Calculated electron affinity, ionisation energy and band gap of 14 films with (110) faces are given below. Method: r2SCAN. Program: GPAW 26.7.0.

| crystal | crystal structure | film | electron affinity (eV) | ionisation energy (eV) | band gap (eV) |
|---|---|---|---|---|---|
| BAs(110) | zinc blende | 22.0 Å | 4.73 | 5.26 | 0.530 |
| InN(110) | zinc blende | 10.6 Å | 4.78 | 5.33 | 0.550 |
| Mg2Si(110) | antifluorite | 9.0 Å | 3.22 | 3.98 | 0.761 |
| HgSe(110) | zinc blende | 8.7 Å | 4.68 | 5.55 | 0.872 |
| SnSe(110) | rock salt | 8.4 Å | 3.72 | 4.67 | 0.944 |
| PbTe(110) | rock salt | 13.7 Å | 3.84 | 4.92 | 1.081 |
| Si3Ge(110) | Cmcm | 12.7 Å, H-capped | 3.68 | 4.81 | 1.125 |
| SiGe(110) | zinc blende | 9.8 Å, H-capped | 3.33 | 4.65 | 1.319 |
| AlAs(110) | zinc blende | 12.0 Å | 4.23 | 5.62 | 1.392 |
| HgCdTe2(110) | Pmc2_1 | 4.0 Å | 3.75 | 5.38 | 1.629 |
| SiC(110) | zinc blende | 12.3 Å, H-capped | 3.03 | 5.24 | 2.213 |
| ZnSe(110) | zinc blende | 6.0 Å | 3.48 | 5.94 | 2.456 |
| HfO2(110) | P4_2/mnm | 6.9 Å | 3.30 | 7.80 | 4.503 |
| Li3ICl2(110) | I4/mmm | 5.5 Å | 1.20 | 7.02 | 5.823 |

Crystals with a larger band gap mostly have a smaller electron affinity. Against the tendency: band gap 1.392 eV for AlAs(110) and 0.761 eV for Mg2Si(110), electron affinity 4.23 eV and 3.22 eV. The electron affinity of AlAs(110) is thus larger despite its larger band gap. Electron affinity ranges from 1.20 eV for Li3ICl2(110) to 4.78 eV for InN(110).